This table collects calculated maximum zone-centre phonon frequency without LO shift and volume per atom for 8 crystals of space group Cmmm, obtained with PET-OMat-S+D3(BJ) in UPET 0.3.1.

| crystal | max. phonon at Γ, no LO shift (cm⁻¹) | volume per atom (Å³) |
|---|---|---|
| SiGeO4 | 862 | 8.712 |
| HfSnO4 | 754 | 12.503 |
| TaSbCl8 | 377 | 27.265 |
| HfSiO4 | 851 | 10.195 |
| GeSnO4 | 759 | 10.983 |
| SnSiO4 | 816 | 10.052 |
| ZrSiO4 | 836 | 10.367 |
| TiSiO4 | 851 | 9.195 |

The volume per atom ranges from 8.712 Å³ for SiGeO4 to 27.265 Å³ for TaSbCl8. Crystals with a larger volume per atom mostly have a lower maximum zone-centre phonon frequency without LO shift.

An exception is HfSiO4, whose volume per atom of 10.195 Å³ is larger than that of SnSiO4 (10.052 Å³), while its maximum zone-centre phonon frequency without LO shift, 851 cm⁻¹, is higher than that of SnSiO4, 816 cm⁻¹. For TiSiO4 9.195 Å³, ZrSiO4 10.367 Å³, HfSiO4 10.195 Å³, one element goes down its group from crystal to crystal, yet the volume per atom rises at some steps and falls at others. On average, the volume per atom is 9.704 Å³ for the 5 crystals that contain silicon and 16.917 Å³ for the rest.